# Table of effective hole mass and energy above the bulk for sheets that contain oxygen

Calculated effective hole mass and energy above the bulk of 13 sheets that contain oxygen. Method r2SCAN+D3(BJ), program VASP.

| crystal | form | hole mass (mₑ) | energy above the bulk (J/m²) |
|---|---|---|---|
| ScHO2 | 2 layers | 0.75 | 0.932 |
| MgSn5O6 | 2 layers | 0.98 | 0.455 |
| MgH2O2 | 2 layers | 1.07 | 0.670 |
| Sn2O3 | 2 layers | 1.22 | 0.354 |
| ZnSn5O6 | 2 layers | 1.33 | 0.449 |
| SbPO4 | single layer | 1.35 | 0.517 |
| PbO | single layer | 1.49 | 0.339 |
| Ge3Sb2O9 | 2 layers | 1.96 | 0.704 |
| MgMn2O8 | single layer | 2.05 | 0.315 |
| Cu2SO4 | 2 layers | 2.19 | 0.593 |
| CdMoTeO6 | 2 layers | 3.66 | 0.564 |
| ZrMo2O8 | 2 layers | 4.92 | 0.488 |
| ZnSn3O4 | single layer | 4.99 | 0.380 |

Energy above the bulk shows no clear dependence on effective hole mass among these crystals. Of all entries, ScHO2 has the highest energy above the bulk and MgMn2O8 the lowest energy above the bulk, with 0.932 J/m² and 0.315 J/m².